### Chlorine-doped crystals and their distance to the site's neighbours and change in volume per atom

This section reports the distance to the site's neighbours and change in volume per atom of 8 chlorine-doped crystals. The values were computed at the CHGNet 0.3.0 level using the chgnet package.

```json
[
  {"crystal": "In2O3", "crystal structure": "Pbcn", "defect": "Cl-doped, cell of 40 atoms", "mean distance to neighbours (Å)": 2.571, "change in volume (%)": 3.352},
  {"crystal": "ZnInAsTe", "crystal structure": "R3m", "defect": "Cl-doped, cell of 28 atoms", "mean distance to neighbours (Å)": 2.823, "change in volume (%)": -0.073},
  {"crystal": "MnP2O6", "crystal structure": "P-31m", "defect": "Cl-doped, cell of 27 atoms", "mean distance to neighbours (Å)": 2.295, "change in volume (%)": 6.599},
  {"crystal": "Si", "crystal structure": "diamond", "defect": "Cl-doped, cell of 32 atoms", "mean distance to neighbours (Å)": 2.820, "change in volume (%)": 3.634},
  {"crystal": "Al2Ga2GeO8", "crystal structure": "C2/m", "defect": "Cl-doped, cell of 26 atoms", "mean distance to neighbours (Å)": 2.199, "change in volume (%)": 8.834},
  {"crystal": "TeO3", "crystal structure": "R-3c", "defect": "Cl-doped, cell of 32 atoms", "mean distance to neighbours (Å)": 2.379, "change in volume (%)": 5.326},
  {"crystal": "Cd4SeS3", "crystal structure": "P-43m", "defect": "Cl-doped, cell of 32 atoms", "mean distance to neighbours (Å)": 2.817, "change in volume (%)": 0.895},
  {"crystal": "MgO", "crystal structure": "rock salt", "defect": "Cl-doped, cell of 54 atoms", "mean distance to neighbours (Å)": 2.349, "change in volume (%)": 3.422}
]
```

In general, the change in volume per atom falls as the distance to the site's neighbours rises, though not in every case. Cl-doped Si and Cl-doped In2O3 run against this tendency. Cl-doped Si has the larger distance to the site's neighbours (2.820 Å against 2.571 Å), yet its change in volume per atom is larger (3.634 % against 3.352 %).